The table below lists surface energy, mean nearest-neighbour distance and minimum direct gap for 7 films with (111) faces that contain chlorine, all calculated with r2SCAN in VASP.

| crystal | crystal structure | film | surface energy (J/m²) | mean nearest-neighbour distance (Å) | minimum direct gap (eV) |
|---|---|---|---|---|---|
| BaCl2(111) | fluorite | 16.7 Å | 0.22 | 3.1635 | 6.1 |
| CaCl2(111) | fluorite | 7.6 Å | 0.21 | 2.8982 | 5.9 |
| Cs2TeCl6(111) | Fm-3m | 12.0 Å | 0.08 | 2.8009 | 3.1 |
| Rb2TeCl6(111) | Fm-3m | 12.2 Å | 0.08 | 2.7621 | 3.0 |
| Cs2SnCl6(111) | Fm-3m | 11.9 Å | 0.08 | 2.7201 | 3.4 |
| Rb2SnCl6(111) | Fm-3m | 11.7 Å | 0.08 | 2.6818 | 3.3 |
| Rb2PdCl6(111) | Fm-3m | 22.8 Å | 0.10 | 2.5859 | 1.5 |

- The minimum direct gap and the mean nearest-neighbour distance move in the same direction for most of these crystals, with a larger minimum direct gap generally meaning a larger mean nearest-neighbour distance.
- The tendency does not hold for Cs2SnCl6(111) compared with Cs2TeCl6(111). Although the minimum direct gap of Cs2SnCl6(111) is larger, at 3.4 eV against 3.1 eV, its mean nearest-neighbour distance of 2.7201 Å is smaller than the 2.8009 Å of Cs2TeCl6(111).
- Rb2TeCl6(111) and Rb2SnCl6(111) form one more exception. Although Rb2SnCl6(111) has the larger minimum direct gap (3.3 eV, compared with 3.0 eV for Rb2TeCl6(111)), the mean nearest-neighbour distance of Rb2SnCl6(111) is smaller, at 2.6818 Å against 2.7621 Å.
- The 3 crystals that contain rubidium have a mean minimum direct gap of 2.6 eV, and the others one of 4.6 eV.